**Calculated Young's modulus, lattice parameter a, elastic constant C11 and Debye temperature of crystals with the rock-salt structure**

Calculations with r2SCAN, run in GPAW, provide the Young's modulus, lattice parameter a, elastic constant C11 and Debye temperature of the 15 crystals with the rock-salt structure listed below.

| crystal | Young's modulus (GPa) | a (Å) | C11 (GPa) | elastic Debye temperature (K) |
|---|---|---|---|---|
| BaTe | 45 | 7.0778 | 73 | 178.3 |
| PbSe | 75 | 6.1702 | 129 | 205.5 |
| SrTe | 55 | 6.7028 | 82 | 213.9 |
| PtS | 107 | 5.0238 | 272 | 241.2 |
| SnS | 85 | 5.8003 | 145 | 292.3 |
| BaO | 100 | 5.5709 | 136 | 306.2 |
| LaS | 108 | 5.8889 | 203 | 310.2 |
| CaSe | 88 | 5.9423 | 116 | 342.3 |
| YS | 129 | 5.5204 | 248 | 389.1 |
| ScS | 149 | 5.2107 | 249 | 513.5 |
| HfC | 471 | 4.6475 | 535 | 560.1 |
| MgS | 140 | 5.2051 | 153 | 589.5 |
| ZrC | 415 | 4.7072 | 477 | 716.4 |
| VC | 549 | 4.1566 | 654 | 988.8 |
| LiH | 91 | 4.0306 | 80 | 1172.8 |

As a rule, those crystals whose Debye temperature is higher have a lattice parameter a that is smaller. Not every crystal fits. CaSe has a higher Debye temperature than PtS (342.3 K against 241.2 K), but a larger lattice parameter a (5.9423 Å against 5.0238 Å). Those 3 crystals in the table that contain carbon average 4.5038 Å in lattice parameter a, while the others average 5.6787 Å.